Below are 9 crystals that contain zinc with their Debye temperature and maximum zone-centre phonon frequency without LO shift. All values were calculated with MACE-MPA-0 in MACE.

```json
[
  {"crystal": "ZnCd4Te5 (Imm2)", "elastic Debye temperature (K)": 158.8, "max. phonon at Γ, no LO shift (cm⁻¹)": 163},
  {"crystal": "La2Zn3Pt3 (Amm2)", "elastic Debye temperature (K)": 179.8, "max. phonon at Γ, no LO shift (cm⁻¹)": 156},
  {"crystal": "Li4ZnAg2Sn (R3m)", "elastic Debye temperature (K)": 256.6, "max. phonon at Γ, no LO shift (cm⁻¹)": 342},
  {"crystal": "Mg2ZnPd (P4/mmm)", "elastic Debye temperature (K)": 301.9, "max. phonon at Γ, no LO shift (cm⁻¹)": 258},
  {"crystal": "ZnCo2Se4 (spinel)", "elastic Debye temperature (K)": 309.3, "max. phonon at Γ, no LO shift (cm⁻¹)": 287},
  {"crystal": "MgZnCdO3 (Cm)", "elastic Debye temperature (K)": 346.4, "max. phonon at Γ, no LO shift (cm⁻¹)": 498},
  {"crystal": "ZnTeO4 (P2/c)", "elastic Debye temperature (K)": 430.1, "max. phonon at Γ, no LO shift (cm⁻¹)": 693},
  {"crystal": "Mg3Zn2CdO6 (Cm)", "elastic Debye temperature (K)": 543.6, "max. phonon at Γ, no LO shift (cm⁻¹)": 573},
  {"crystal": "V4ZnC3 (P6_3/mmc)", "elastic Debye temperature (K)": 687.5, "max. phonon at Γ, no LO shift (cm⁻¹)": 630}
]
```

The maximum zone-centre phonon frequency without LO shift ranges from 156 cm⁻¹ for La2Zn3Pt3 up to 693 cm⁻¹ for ZnTeO4. The table suggests that the Debye temperature tends to be higher in crystals whose maximum zone-centre phonon frequency without LO shift is higher, at least as a rule. ZnCd4Te5 goes against this: its maximum zone-centre phonon frequency without LO shift is higher than that of La2Zn3Pt3 (163 cm⁻¹ against 156 cm⁻¹), yet its Debye temperature is lower (158.8 K against 179.8 K). It is worth keeping in mind that some of these crystals exist only on paper, and calculations of this sort don't reveal which can be made.